The density of states near the Fermi level, mean nearest-neighbour distance and density of crystals of space group P4/mmm

Using the unnamed code and r2SCAN+D3(BJ)-ATM, we obtained the density of states near the Fermi level, mean nearest-neighbour distance and density of 17 crystals of space group P4/mmm, listed in the table that follows. Unlike the calculated values, the mean atomic mass comes from the formula rather than from the calculations.

\begin{tabular}{lrrrr}
\hline
crystal & DOS within 0.2 eV of the Fermi level (states/eV per atom) & mean atomic mass (u) & mean nearest-neighbour distance (Å) & density (g/cm³) \\
\hline
BaCaNb2O6 & 0.240 & 45.92 & 2.170 & 5.79 \\
NbV3N4 & 0.763 & 37.72 & 2.026 & 6.81 \\
NbMo3N4 & 0.673 & 54.60 & 2.152 & 8.89 \\
SrAgO2 & 0.152 & 56.87 & 2.241 & 6.44 \\
MgTaPt2 & 0.361 & 148.85 & 2.776 & 15.75 \\
MgNbPt2 & 0.366 & 126.84 & 2.769 & 13.42 \\
Sr2HfNbO6 & 0.230 & 54.26 & 2.194 & 6.68 \\
SrLiO2 & 0.844 & 31.64 & 2.113 & 4.02 \\
MgPt2W & 0.480 & 149.58 & 2.766 & 16.21 \\
SrCuO2 & 0.173 & 45.79 & 2.111 & 5.84 \\
MgTiPt2 & 0.366 & 115.58 & 2.737 & 12.53 \\
Ti3NbN4 & 0.406 & 36.57 & 2.104 & 6.22 \\
TiAl2Ag & 0.483 & 52.43 & 2.798 & 5.47 \\
Zr3NbN4 & 0.348 & 52.83 & 2.241 & 7.52 \\
ZrTiC2 & 0.131 & 40.78 & 2.258 & 5.82 \\
La6MgAl & 1.232 & 110.59 & 3.507 & 5.79 \\
Ba2NbBiO6 & 0.120 & 67.25 & 2.249 & 7.12 \\
\hline
\end{tabular}

Crystals with a higher density mostly show a higher mean atomic mass too, although not every pair need follow this. The trend does not hold for NbV3N4 and La6MgAl. Although the density of NbV3N4 is higher (6.81 g/cm³ versus 5.79 g/cm³), its mean atomic mass (37.72 u) is lower than that of La6MgAl (110.59 u). Since density is the mean atomic mass divided by the volume per atom, the more spacious packing of La6MgAl (31.707 Å³, against 9.199 Å³ for NbV3N4) explains why it is less dense despite its heavier atoms.